# Table of band gaps for crystals of space group P4/nmm

The table below gives the band gaps of 9 crystals of space group P4/nmm, which I calculated with HSE06@PBE in GPAW. Before these calculations, I relaxed all structures with PBE. Note on the table: the mean atomic mass is taken from the formula and is not a calculated quantity.

\begin{tabular}{lrr}
\hline
crystal & band gap (eV) & mean atomic mass (u) \\
\hline
NbPO5 & 5.310 & 29.1 \\
SrIF & 5.256 & 77.8 \\
PClF4 & 4.291 & 23.7 \\
PIF4 & 3.279 & 39.0 \\
LaAgSO & 2.390 & 73.7 \\
SrZnNF & 2.253 & 46.5 \\
LiMgP & 2.223 & 20.7 \\
Ag2HBr & 1.947 & 74.2 \\
SrAgOF & 1.538 & 57.6 \\
\hline
\end{tabular}

Sorting by band gap does not bring the mean atomic mass into any clear order. The band gap is largest for NbPO5 and smallest for SrAgOF.